### Distance to the site's neighbours and substitution energy for a set of oxygen-doped crystals

The table lists the distance to the site's neighbours and substitution energy of 6 oxygen-doped crystals. All values were calculated with SevenNet-l3i5+D3(BJ) in SevenNet.

| crystal | crystal structure | defect | mean distance to neighbours (Å) | substitution energy (eV) |
|---|---|---|---|---|
| Si3N4 | P31c | O-doped, cell of 28 atoms | 1.786 | -0.980 |
| AlN | wurtzite | O-doped, +2.4% biaxial strain in the (0001) plane, cell of 48 atoms | 1.984 | -1.597 |
| Sc3Al2N5 | R-3m | O-doped, cell of 40 atoms | 2.206 | -2.727 |
| InAlN2 | P3m1 | O-doped, cell of 48 atoms | 2.272 | -3.578 |
| ScIn3N4 | P3m1 | O-doped, cell of 32 atoms | 2.181 | -2.972 |
| ZrAsBr | – | O-doped, sheet, cell of 36 atoms | 2.116 | -1.421 |

Where the distance to the site's neighbours is larger, the substitution energy is mostly lower. Compare O-doped Sc3Al2N5 with O-doped ScIn3N4. With 2.206 Å against 2.181 Å, O-doped Sc3Al2N5 has the larger distance to the site's neighbours. Its substitution energy, however, is higher, at -2.727 eV against -2.972 eV. All defects here are neutral, and their energies refer to exchange of atoms with the pure elements.